### Crystals that contain titanium and their band gaps

The band gaps were calculated for 12 crystals that contain titanium. The method is r2SCAN+rVV10. The program is VASP 6.6.1. Relaxation of the structures was done earlier, with PBEsol. The calculations do not give the mean atomic mass. The formula does.

```
crystal,structure,mean atomic mass (u),band gap (eV)
Ti3GeO8,Immm,28.7,1.87
Ti3GeO8,P2,28.7,2.56
BaSr2Ti3O9,P4/mmm,40.0,2.25
BaSrTi2O6,Cm,41.7,2.47
TiNiSi,half-Heusler,44.9,0.87
CaLa2TiO6,P2_1/c,46.2,3.70
ZrTiSi3Ge,C222,49.3,0.00
Ba3ZrTi2O9,P-3m1,49.5,2.54
TiTa2Al9,C2/m,54.4,0.00
TiMoSi2Ge2,C2,57.5,0.00
ScTi6W,P-6m2,64.5,0.00
Ba2HfTiSe6,P-3m1,97.5,0.00
```

- The band gap and the mean atomic mass tend to move in opposite directions. A larger band gap mostly goes with a lower mean atomic mass.
- CaLa2TiO6 is an exception. Its band gap is larger than that of Ti3GeO8 (Immm) (3.70 eV against 1.87 eV). But its mean atomic mass is higher: 46.2 u against 28.7 u.
- Mean band gap of the 6 crystals that contain oxygen: 2.56 eV. Mean band gap of the others: 0.14 eV.